The effective electron mass and mean nearest-neighbour distance of crystals that contain phosphorus

I ran SCAN+rVV10 calculations in VASP for 10 crystals that contain phosphorus, and the table below gives the effective electron mass and mean nearest-neighbour distance that came out of them.

<table>
<tr><th>crystal</th><th>electron mass (mₑ)</th><th>mean nearest-neighbour distance (Å)</th></tr>
<tr><td>Na2CuPS4 (I-4)</td><td>2.01</td><td>2.2841</td></tr>
<tr><td>Zn2SiSnP4 (I-4)</td><td>0.40</td><td>2.3133</td></tr>
<tr><td>AlGaPN (Pmc2_1)</td><td>0.28</td><td>2.0377</td></tr>
<tr><td>CuAg2PS4 (I-4)</td><td>0.23</td><td>2.2050</td></tr>
<tr><td>CuAu2PS4 (I-4)</td><td>0.13</td><td>2.2005</td></tr>
<tr><td>Mg2GeSnAs2P2 (C2)</td><td>0.13</td><td>2.4350</td></tr>
<tr><td>AlGaTlP3 (P3m1)</td><td>0.10</td><td>2.3899</td></tr>
<tr><td>In3AsP2 (I-4m2)</td><td>0.04</td><td>2.5626</td></tr>
<tr><td>In3AsP2 (P-4m2)</td><td>0.04</td><td>2.5642</td></tr>
<tr><td>Ga4SbAs2P (P-42m)</td><td>0.04</td><td>2.4397</td></tr>
</table>

No crystal in the table has a mean nearest-neighbour distance above that of In3AsP2 (P-4m2), which is 2.5642 Å, or below that of AlGaPN, which is 2.0377 Å. The effective electron mass tends to move opposite to the mean nearest-neighbour distance, in the sense that crystals whose mean nearest-neighbour distance is larger mostly have a smaller effective electron mass. An example that does not follow the pattern is Zn2SiSnP4, whose mean nearest-neighbour distance of 2.3133 Å exceeds the 2.2005 Å of CuAu2PS4, while the effective electron mass of Zn2SiSnP4 (0.40 mₑ) is larger than that of CuAu2PS4 (0.13 mₑ).